## Results for crystals of space group R-3m: density of states near the Fermi level and Fermi velocity

The table below lists the density of states near the Fermi level and Fermi velocity of 8 crystals of space group R-3m. I calculated all values with TM in VASP 6.6.1.

| crystal | DOS within 0.2 eV of the Fermi level (states/eV per atom) | mean Fermi velocity (×10⁵ m/s) |
|---|---|---|
| CoPdO2 | 0.2 | 5.537 |
| Cu | 0.3 | 10.134 |
| Sc2AsO | 0.4 | 4.362 |
| Sc2AsTe | 0.4 | 4.948 |
| InSb | 0.6 | 9.760 |
| NiPdO2 | 0.6 | 2.968 |
| CuPdO2 | 0.8 | 2.883 |
| MnFe | 1.1 | 3.819 |

In most cases, the crystal with the higher density of states near the Fermi level has the lower Fermi velocity. The tendency does not hold for InSb and Sc2AsO: although the density of states near the Fermi level of InSb (0.6 states/eV per atom) is higher than that of Sc2AsO (0.4 states/eV per atom), the Fermi velocity of InSb (9.760 ×10⁵ m/s) is higher than that of Sc2AsO (4.362 ×10⁵ m/s). Split into two groups, the table gives a mean Fermi velocity of 3.938 ×10⁵ m/s for the 4 crystals that contain oxygen and 7.165 ×10⁵ m/s for all others. I find the highest Fermi velocity for Cu (10.134 ×10⁵ m/s) and the lowest for CuPdO2 (2.883 ×10⁵ m/s).